Using GPAW 26.7.0 with PBE, the maximum zone-centre phonon frequency without LO shift, mean nearest-neighbour distance, minimum optical phonon frequency and formation energy were calculated for each of 8 crystals that contain strontium, and the table records the results.

```
crystal             max. phonon at Γ, no LO shift (cm⁻¹)  mean nearest-neighbour distance (Å)  min. optical phonon at Γ (cm⁻¹)  formation energy (eV/atom)
Sr3Cd (Fm-3m)                                      111.0                                3.787                            28.88                       −0.02
SrAu2 (P6/mmm)                                     117.1                                2.991                            47.00                       −0.74
SrLi2HfGe2 (P-62m)                                 422.8                                2.767                            42.94                       −0.46
SrMgCl4 (R-3m)                                     270.2                                2.710                          −136.15                       −2.04
SrSi2 (CdI2 type)                                  401.8                                2.684                           145.79                       −0.36
BaSrHf2O6 (Imm2)                                   790.5                                2.213                            25.32                       −3.31
SrTi2PbO6 (P4mm)                                   776.4                                2.024                           −39.62                       −2.69
SrNbAsO6 (P312)                                    708.1                                1.967                            36.09                       −2.25
```

As a rule, though not without exceptions, the crystals with the higher maximum zone-centre phonon frequency without LO shift were those with the smaller mean nearest-neighbour distance. For BaSrHf2O6 compared with SrNbAsO6, the tendency was reversed. The maximum zone-centre phonon frequency without LO shift was 790.5 cm⁻¹ against 708.1 cm⁻¹, while the mean nearest-neighbour distance was 2.213 Å against 1.967 Å, so BaSrHf2O6 had the higher maximum zone-centre phonon frequency without LO shift and still the larger mean nearest-neighbour distance. The mean nearest-neighbour distance was largest for Sr3Cd and smallest for SrNbAsO6, with values of 3.787 Å and 1.967 Å. Some phonon frequencies in the table were given with a minus sign. By convention this marked them as imaginary, and an imaginary frequency showed that the structure was not stable in this form.